We ran r2SCAN calculations in the unnamed plane-wave code for 14 crystals that contain selenium and report their formation energy, density and minimum direct gap in the following table. Unlike the other columns, the mean atomic mass is simply worked out from the formula.

| crystal | mean atomic mass (u) | formation energy (eV/atom) | density (g/cm³) | minimum direct gap (eV) |
|---|---|---|---|---|
| Li2ZnSiSe2S2 (C2) | 41 | -1.066 | 3.310 | 2.85 |
| ZnAl4As4Se (R3m) | 55 | -0.672 | 4.009 | 2.14 |
| Ba4Se3S5 (P1) | 79 | -1.658 | 4.182 | 1.52 |
| Sc2Se3 (C2/m) | 65 | -1.925 | 4.460 | 1.25 |
| Zn4TeSe2S (P3m1) | 72 | -0.768 | 5.149 | 0.89 |
| Zn4BeTe2Se3 (Imm2) | 76 | -0.698 | 5.318 | 1.75 |
| Ba3In2Se3O3 (Imm2) | 84 | -1.820 | 5.490 | 0.79 |
| Mg2PbSe2S (P-3m1) | 74 | -1.204 | 5.512 | 2.17 |
| LiIn5Se8 (F-43m) | 87 | -0.785 | 5.513 | 0.34 |
| Cd3Te2Se (Imm2) | 112 | -0.624 | 5.632 | 0.99 |
| Zn3Hg3Se2S4 (P3m1) | 90 | -0.545 | 6.312 | 0.63 |
| GeBi2Te3Se (Imm2) | 136 | -0.101 | 6.744 | 0.20 |
| FeSe2 (Pnnm) | 71 | -0.301 | 7.195 | 1.32 |
| OsTeSe (Pmn2_1) | 132 | -0.178 | 10.510 | 1.20 |

- Of all entries, GeBi2Te3Se has the highest formation energy (-0.101 eV/atom), while Sc2Se3 has the lowest (-1.925 eV/atom).
- The density and the formation energy broadly follow each other in this table: where one is higher, the other is mostly higher.
- Compare Ba3In2Se3O3 and ZnAl4As4Se: Ba3In2Se3O3 has a higher density, 5.490 g/cm³ against 4.009 g/cm³, and still its formation energy of -1.820 eV/atom is lower than the -0.672 eV/atom of ZnAl4As4Se.
- The tendency also fails for Sc2Se3 and Li2ZnSiSe2S2. Although the density of Sc2Se3 (4.460 g/cm³) is higher than that of Li2ZnSiSe2S2 (3.310 g/cm³), the formation energy of Sc2Se3 (-1.925 eV/atom) is lower than that of Li2ZnSiSe2S2 (-1.066 eV/atom).
- The 5 crystals that contain tellurium have a mean formation energy of -0.474 eV/atom, the others one of -1.108 eV/atom.